## Computed mean nearest-neighbour distance and surface energy of selected films with (100) faces that contain silicon

For this report I calculated the mean nearest-neighbour distance and surface energy of 8 films with (100) faces that contain silicon, using SevenNet-l3i5 in SevenNet, and the results are gathered in the table below.

```
crystal	crystal structure	film	mean nearest-neighbour distance (Å)	surface energy (J/m²)
CePt2Si2(100)	P4/nmm	4.2 Å	2.55	1.235
GdPdRuSi2(100)	I-4m2	6.1 Å	2.52	1.451
TiPtSi2(100)	Pmn2_1	8.0 Å	2.45	0.963
ZrNiSi2(100)	Pmn2_1	3.9 Å	2.43	1.463
NiPtSiGe(100)	Pmn2_1	3.5 Å	2.35	0.932
CoNiIrSi6(100)	I4mm	3.8 Å	2.29	1.371
CoNiSi(100)	Pnma	9.8 Å	2.28	1.939
TiSiO4(100)	Pmn2_1	5.7 Å	1.71	0.680
```

I could not find a clear connection between the mean nearest-neighbour distance and the surface energy in these results. Looking at the mean nearest-neighbour distance, the two ends of the range are CePt2Si2(100) at 2.55 Å and TiSiO4(100) at 1.71 Å. With nearly equal mean nearest-neighbour distance, 2.29 Å for CoNiIrSi6(100) and 2.28 Å for CoNiSi(100), the two crystals still have a clearly different surface energy, 1.371 J/m² and 1.939 J/m².